The table below lists the density and minimum direct gap of 6 crystals with the zinc-blende structure, all calculated with r2SCAN50 in VASP.

| crystal | density (g/cm³) | minimum direct gap (eV) |
|---|---|---|
| HgTe | 8.066 | 2.18 |
| InAs | 5.791 | 2.92 |
| CdTe | 5.810 | 3.92 |
| ZnTe | 5.682 | 4.80 |
| CaTe | 3.132 | 6.00 |
| BeTe | 5.155 | 6.81 |

The density ranges from 3.132 g/cm³ for CaTe to 8.066 g/cm³ for HgTe. Compare the minimum direct gap with the density: where the first is larger, the second is usually lower. The tendency does not hold for CdTe and InAs. The minimum direct gap of CdTe is larger, 3.92 eV against 2.92 eV, but its density, 5.810 g/cm³, is higher than that of InAs, 5.791 g/cm³. Consider ZnTe 5.682 g/cm³, CdTe 5.810 g/cm³, HgTe 8.066 g/cm³. Only one element changes, down a group, and the density goes up at every step.